Crystals of space group Pmc2_1 that contain nitrogen: mean nearest-neighbour distance, lattice parameter b and lattice parameter c

The table below lists mean nearest-neighbour distance, lattice parameter b and lattice parameter c for 8 crystals of space group Pmc2_1 that contain nitrogen, calculated with PBEsol in ABINIT.

\begin{tabular}{lrrr}
\hline
crystal & mean nearest-neighbour distance (Å) & b (Å) & c (Å) \\
\hline
AlBN2 & 1.657 & 5.01 & 4.5562 \\
GaAlN2 & 1.905 & 5.44 & 5.0983 \\
ZnAlNO & 1.870 & 5.50 & 5.1019 \\
ZnGaNO & 1.921 & 5.58 & 5.2092 \\
AlBPN & 1.774 & 5.72 & 4.9977 \\
InAlN2 & 1.959 & 5.76 & 5.3790 \\
ZnInNO & 2.028 & 5.79 & 5.4681 \\
AlGaPN & 2.048 & 6.06 & 5.7043 \\
\hline
\end{tabular}

Of all entries, AlGaPN shows the largest mean nearest-neighbour distance (2.048 Å) and AlBN2 the smallest (1.657 Å). On the whole, the lattice parameter c rises with the mean nearest-neighbour distance: where the mean nearest-neighbour distance is larger, the lattice parameter c is mostly larger too. Compare GaAlN2 and ZnAlNO: mean nearest-neighbour distance 1.905 Å and 1.870 Å, lattice parameter c 5.0983 Å and 5.1019 Å. Here the crystal with the larger mean nearest-neighbour distance has the smaller lattice parameter c, against the trend. For ZnAlNO 1.870 Å, ZnGaNO 1.921 Å, ZnInNO 2.028 Å, only one element changes, moving down a group, and the mean nearest-neighbour distance rises throughout.